### Maximum gap near the Fermi level and maximum atomic spin moment in a set of gallium-doped crystals that contain oxygen

For 8 gallium-doped crystals that contain oxygen we calculated the maximum gap near the Fermi level and maximum atomic spin moment with PBE, using SIESTA 5.4.2, and the results are collected in the following table.

| crystal | crystal structure | defect | max. gap near the Fermi level (eV) | max. spin moment of an atom (μB) |
|---|---|---|---|---|
| WMoPb2O8 | I-4 | Ga-doped, cell of 24 atoms | 1.2 | 0.539 |
| SnSiO4 | C222_1 | Ga-doped, cell of 24 atoms | 2.9 | 0.157 |
| Zr2SiSnO8 | I-4m2 | Ga-doped, cell of 48 atoms | 3.3 | 0.110 |
| TiO2 | Fd-3m | Ga-doped, cell of 24 atoms | 3.4 | 0.111 |
| GeO2 | C2 | Ga-doped, cell of 24 atoms | 3.5 | 0.185 |
| TiSi2O6 | C222 | Ga-doped, cell of 36 atoms | 3.9 | 0.138 |
| Mg2SiGeO6 | R3 | Ga-doped, cell of 40 atoms | 4.1 | 0.126 |
| SiO2 | C2 | Ga-doped, cell of 24 atoms | 5.4 | 0.210 |

Sorting by maximum gap near the Fermi level leaves the maximum atomic spin moment without a clear pattern.